### A computational survey of basal-plane Drude plasma energy and Young's modulus in crystals of three elements

This table lists 11 crystals of three elements together with their basal-plane Drude plasma energy and Young's modulus, each computed with PBEsol as implemented in the unnamed code.

```
crystal            basal-plane Drude plasma energy (eV)  Young's modulus (GPa)
Ta2AsP (P-6m2)                                      1.7                  312.1
AlNi2Cu (P4/mmm)                                    3.4                  236.1
TiAl2Rh (P3m1)                                      3.9                  154.3
CuRuMo2 (P4mm)                                      4.0                  175.2
In2Ni3Sb (P6/mmm)                                   4.2                  127.6
TiTaMo (P3m1)                                       4.5                  168.9
NbAlC2 (R-3m)                                       5.0                  353.0
CoCu2Mo (P4mm)                                      5.6                  226.4
TaAl2Rh (P4/mmm)                                    5.7                  201.0
SrRhAs (P6_3/mmc)                                   5.9                   82.9
Hf3C2N (P-3m1)                                      5.9                  478.5
```

Values of the Young's modulus range from 82.9 GPa for SrRhAs to 478.5 GPa for Hf3C2N. Comparison of the Young's modulus with the basal-plane Drude plasma energy reveals no consistent trend across these crystals. Averaged over the 3 crystals that contain rhodium, the Young's modulus is 146.1 GPa. For the other crystals the mean is 259.7 GPa.